Outward shift of the neighbours and maximum shift of a host atom in a set of point defects in crystals that contain zirconium

For 15 point defects in crystals that contain zirconium, the table lists the outward shift of the neighbours and maximum shift of a host atom as computed with MACE-MPA-0+D3(BJ). I ran all calculations in MACE 0.3.16.

| crystal | crystal structure | defect | mean outward shift of neighbours (Å) | max. shift of a host atom (Å) |
|---|---|---|---|---|
| Zr3GeO8 | I-42m | O vacancy (3-fold site), cell of 23 atoms | 0.104 | 0.17 |
| Mg4ZrTiO8 | C2/m | Mg vacancy (6-fold site), cell of 27 atoms | 0.133 | 0.18 |
| Zr2HfS6 | P-3m1 | Zr-on-Hf antisite, cell of 36 atoms | 0.021 | 0.02 |
| ZrHfTi2Se8 | Pm | Ti vacancy (site 1 of 2), cell of 23 atoms | -0.068 | 0.89 |
| ZrSO | P4/nmm | S vacancy, cell of 47 atoms | -0.041 | 0.15 |
| ZrSe2 | CdI2 type | Se vacancy, cell of 26 atoms | 0.265 | 0.27 |
| BaSrZrGeO6 | F-43m | Sr vacancy, cell of 39 atoms | 0.117 | 0.12 |
| Zr3Sn3N8 | R-3m | Zr vacancy (6-fold site), cell of 27 atoms | 0.174 | 0.19 |
| ZrHfO4 | Pmmn | Zr-on-Hf antisite, cell of 48 atoms | 0.026 | 0.03 |
| ZrHf2TiO8 | Pm | O vacancy (next to 1 Hf, 3 O and 2 Ti), cell of 23 atoms | -0.035 | 0.31 |
| ZrHfTeO3 | – | Zr vacancy, sheet, cell of 23 atoms | 0.139 | 0.30 |
| ZrHfSi2O8 | I-4m2 | O vacancy (site 2 of 2), cell of 35 atoms | -0.171 | 0.20 |
| ZrHf2Se6 | P-3m1 | Zr vacancy, cell of 35 atoms | -0.122 | 0.13 |
| ZrGe3O8 | Pmmm | O vacancy (site 1 of 4), cell of 35 atoms | 0.003 | 0.23 |
| ZrHf3O8 | Amm2 | Hf vacancy (site 1 of 2), cell of 23 atoms | 0.284 | 0.32 |

I find no clear relation between the maximum shift of a host atom and the outward shift of the neighbours in this set. The Hf vacancy in ZrHf3O8 shows the largest outward shift of the neighbours in the table, 0.284 Å, while the O vacancy in ZrHfSi2O8 shows the smallest, -0.171 Å.